### Computed distance to the site's neighbours and density of states near the Fermi level of point defects in crystals that contain selenium

What follows is a table of 6 point defects in crystals that contain selenium with their distance to the site's neighbours and density of states near the Fermi level. None of the values is measured. All were calculated at the PBEsol level using VASP.

```
crystal	crystal structure	defect	mean distance to neighbours (Å)	DOS within 0.4 eV of the Fermi level (states/eV per atom)
ZrTiSe4	–	25% Al, sheet	2.585	0.18
ZrTeSe	–	25% Bi, sheet	3.089	0.38
PdTeSe	P3m1	25% I	2.699	0.48
Cu3Se2	P-42_1m	Li-doped, cell of 30 atoms	2.548	0.55
FeSe	NiAs type	12.5% As	2.441	1.04
FeSe3C	R-3c	Al-doped, cell of 30 atoms	2.424	0.59
```

No crystal in the table exceeds ZrTeSe with 25% Bi in distance to the site's neighbours, which reaches 3.089 Å there, and none falls below Al-doped FeSe3C, at 2.424 Å. On the whole, crystals with a larger distance to the site's neighbours have a lower density of states near the Fermi level, though there are exceptions. ZrTeSe with 25% Bi does not fit this tendency: its distance to the site's neighbours is larger than that of ZrTiSe4 with 25% Al (3.089 Å against 2.585 Å), yet its density of states near the Fermi level is higher (0.38 states/eV per atom against 0.18 states/eV per atom).